# Computed formation energy and Fermi velocity of crystals that contain nickel

The table below lists the formation energy and Fermi velocity of 13 crystals that contain nickel. All values were calculated with PBE in the unnamed plane-wave code.

| crystal | formation energy (eV/atom) | mean Fermi velocity (×10⁵ m/s) |
|---|---|---|
| Ni3Sb (R-3m) | 0.38 | 1.872 |
| MnFe2Ni (P2/m) | 0.10 | 2.272 |
| Co2NiMo (Pmm2) | 0.05 | 2.432 |
| Ni2Pd (P-3m1) | 0.07 | 2.518 |
| NiCuRu (Fmm2) | 0.29 | 2.565 |
| NiCuAuPt (Pmm2) | -0.04 | 2.642 |
| FeNi3 (R-3m) | -0.01 | 2.694 |
| NiAgAuPd (Cm) | 0.06 | 2.731 |
| NbAl2Ni (I4/mmm) | -0.17 | 2.771 |
| VNiCu (Imm2) | -0.09 | 3.429 |
| NiPtTe2 (P-3m1) | -0.19 | 5.074 |
| NiS (rock salt) | -0.22 | 6.570 |
| NiPtSn2 (P-3m1) | -0.43 | 8.041 |

As a rule, a higher Fermi velocity goes with a lower formation energy, though the rule need not hold for every pair. Compare NiCuRu with Co2NiMo. The Fermi velocity is 2.565 ×10⁵ m/s for NiCuRu and 2.432 ×10⁵ m/s for Co2NiMo. The formation energy, however, is 0.29 eV/atom for NiCuRu and 0.05 eV/atom for Co2NiMo, so it is higher for NiCuRu. Averaged over the 3 crystals that contain platinum, the formation energy is -0.22 eV/atom. For the remaining crystals the mean is 0.05 eV/atom.